## Ionisation energy, surface energy, mean nearest-neighbour distance and minimum direct gap calculated for films that contain oxygen

Listed below are the ionisation energy, surface energy, mean nearest-neighbour distance and minimum direct gap of 11 films that contain oxygen. The values were calculated with SIESTA at the PBEsol level.

```
crystal,crystal structure,film,ionisation energy (eV),surface energy (J/m²),mean nearest-neighbour distance (Å),minimum direct gap (eV)
TiSiO4(100),Cmmm,6.3 Å,7.85,0.719,1.76,3.44
ZrO2(100),P4_2/nmc,5.4 Å,4.54,1.879,2.07,2.53
ZnCdO2(11-20),R3m,6.7 Å,5.73,0.949,1.97,1.04
La2O3(0001),P-3m1,12.1 Å,5.46,0.894,2.42,4.06
GeO2(0001),P3_121,17.1 Å,8.18,0.902,1.77,3.13
ZrHfO4(100),I-4m2,6.0 Å,6.35,1.103,1.98,3.78
LaNbO4(001),I4_1/a,5.9 Å,6.62,0.755,1.95,4.01
LiGaO2(001),I4_1/amd,4.3 Å,5.80,1.312,2.01,1.07
GaInO3(10-10),P6_3/mmc,11.4 Å,6.00,1.106,1.98,1.00
SnO2(100),Pbcn,9.6 Å,7.75,1.781,2.04,0.95
TiO2(100),P4_2/mnm,9.2 Å,7.57,0.890,1.85,2.37
```

Crystals with a higher ionisation energy tend to show a smaller mean nearest-neighbour distance. One counterexample is found in SnO2(100), whose ionisation energy is higher than that of ZnCdO2(11-20) (7.75 eV against 5.73 eV) while its mean nearest-neighbour distance is larger (2.04 Å against 1.97 Å). With 8.18 eV, the ionisation energy of GeO2(0001) is the highest in the set. The lowest ionisation energy, 4.54 eV, is calculated for ZrO2(100).